### Crystals of two elements compared by formation energy and Young's modulus

Listed below are 13 crystals of two elements with their formation energy and Young's modulus, each worked out in UPET with PET-MAD-S 1.6.

| crystal | structure | formation energy (eV/atom) | Young's modulus (GPa) |
|---|---|---|---|
| YPb2 | P6/mmm | −0.30 | 26.59 |
| Li3Pb | Fm-3m | −0.40 | 40.42 |
| InSb | zinc blende | −0.24 | 55.28 |
| Mg5Cd3 | Pmm2 | −0.06 | 58.66 |
| Ge3C | C2/m | 0.58 | 61.91 |
| Si7Sn9 | Pm | 0.18 | 73.07 |
| MgPd | CsCl type | −0.74 | 82.91 |
| NbPd | P4/nmm | −0.34 | 92.94 |
| Mg3Cu5 | Amm2 | −0.02 | 96.68 |
| LiF | rock salt | −3.19 | 125.52 |
| Ti3Ru | Cmcm | −0.42 | 158.10 |
| NbMo5 | Cmmm | −0.02 | 228.09 |
| WP | I4_1md | −0.39 | 293.74 |

Sorting by formation energy leaves the Young's modulus scattered without a clear pattern. No crystal here goes above the formation energy of Ge3C, which is 0.58 eV/atom, or below that of LiF, which is −3.19 eV/atom.